Calculated minimum optical phonon frequency, volume per atom and maximum zone-centre phonon frequency without LO shift of crystals that contain magnesium

In this example, 11 crystals that contain magnesium are compared. Their minimum optical phonon frequency, volume per atom and maximum zone-centre phonon frequency without LO shift were calculated with MACE-MPA-0, using MACE.

| crystal | structure | min. optical phonon at Γ (cm⁻¹) | volume per atom (Å³) | max. phonon at Γ, no LO shift (cm⁻¹) |
|---|---|---|---|---|
| BaCaMg2Zn2 | Amm2 | 36 | 26.39 | 241.1 |
| MgBe3O4 | Pm | 219 | 8.29 | 858.7 |
| MgZnPt6O8 | Pm-3 | 40 | 12.12 | 551.0 |
| MgZnCdO3 | Cm | 84 | 13.76 | 498.4 |
| MgBe3O4 | Cm | 209 | 8.36 | 829.0 |
| MgTiBi2O6 | R-3 | 74 | 12.80 | 658.3 |
| Li4MgRh2Pb | R3m | 58 | 16.07 | 369.2 |
| MgS | P6_3mc | 35 | 23.22 | 399.1 |
| Mg6HgS7 | R-3m | -44 | 18.49 | 387.6 |
| Mg7Ta | Fm-3m | 88 | 21.04 | 256.5 |
| MgZnHgS3 | P3m1 | 36 | 23.49 | 345.2 |

For BaCaMg2Zn2, the volume per atom is largest in the table, at 26.39 Å³. For MgBe3O4 (Pm), it is smallest, at 8.29 Å³. It can be seen that maximum zone-centre phonon frequency without LO shift and volume per atom mostly run in opposite directions: the crystals with a higher maximum zone-centre phonon frequency without LO shift usually have a smaller volume per atom. An exception to this tendency is formed by MgS and Li4MgRh2Pb. The maximum zone-centre phonon frequency without LO shift of MgS is higher (399.1 cm⁻¹ against 369.2 cm⁻¹), yet its volume per atom (23.22 Å³) is larger than that of Li4MgRh2Pb (16.07 Å³). The table can be split into the 5 crystals that contain oxygen and the rest. The mean volume per atom is 11.07 Å³ for the first group and 21.45 Å³ for the second.

When the phonon frequencies are read from this table, any negative value is to be understood as an imaginary frequency. A structure with an imaginary frequency is not stable in this form.